Summary of net spin moments per atom for crystals that contain vanadium

Listed are 14 crystals that contain vanadium with their net spin moments per atom, as calculated by HSE06 in VASP. The crystal structures had been relaxed beforehand with PBE. The column of mean atomic mass is derived from the chemical formula alone.

| crystal | mean atomic mass (u) | net moment per atom (μB) |
|---|---|---|
| VTl2CS (P-6m2) | 101 | 0.20 |
| VCrTe3 (R-3) | 97 | 1.01 |
| V2Te3 (R-3) | 97 | 0.84 |
| VInAsN (P3m1) | 64 | 0.33 |
| VPbO3 (cubic perovskite) | 61 | 0.20 |
| VHI (P6_3/mmc) | 60 | 1.00 |
| Rb4VS4 (P-43m) | 58 | 0.11 |
| HfVO4 (P-4m2) | 49 | 0.17 |
| BaVO3 (cubic perovskite) | 47 | 0.20 |
| GdVO4 (I4_1/amd) | 45 | 1.17 |
| V3MnAg2O8 (R3m) | 39 | 0.57 |
| V4AlS8 (F-43m) | 37 | 0.38 |
| VO2 (P4_2/mnm) | 28 | 0.33 |
| Li2VCrO4 (C2/m) | 23 | 0.00 |

No clear relation between the mean atomic mass and the net spin moment per atom is found in this table.

These results do not show that every crystal listed can be made. Some of them exist only on paper.